# Formation energy, band gap and volume per atom for a set of crystals that contain scandium

The following table gives calculated values for 9 crystals that contain scandium: the formation energy, band gap and volume per atom, obtained with PBEsol in VASP. Some of these crystals exist only on paper, and calculations like these do not show which of them can be made.

\begin{tabular}{lrrrr}
\hline
crystal & structure & formation energy (eV/atom) & band gap (eV) & volume per atom (Å³) \\
\hline
Sc4As3P & Pm-3m & -1.44 & 0.00 & 19.441 \\
ScTaSbP & P-6m2 & -0.84 & 0.00 & 19.235 \\
Sc6AlInN8 & Cm & -1.66 & 0.44 & 11.031 \\
Sc4AlN5 & I4/mmm & -1.88 & 0.00 & 10.711 \\
ScAgO2 & P3m1 & -1.95 & 0.57 & 14.948 \\
ScAlO3 & P3m1 & -3.21 & 3.51 & 11.061 \\
Y3Sc3InN7 & R3m & -1.64 & 0.26 & 12.699 \\
Sc2TaNbRu4 & P4/nmm & -0.55 & 0.00 & 15.547 \\
ScTi2AuO6 & Pmm2 & -2.50 & 1.26 & 11.854 \\
\hline
\end{tabular}

Among the crystals, 3 contain oxygen. Their mean band gap is 1.78 eV, while the other crystals have a mean of 0.12 eV. The formation energy mostly runs against the band gap: crystals with a larger band gap generally show a lower formation energy. The trend does not hold for Y3Sc3InN7 and Sc4AlN5. Although Y3Sc3InN7 has the larger band gap, 0.26 eV compared with 0.00 eV, its formation energy of −1.64 eV/atom is higher than that of Sc4AlN5, −1.88 eV/atom.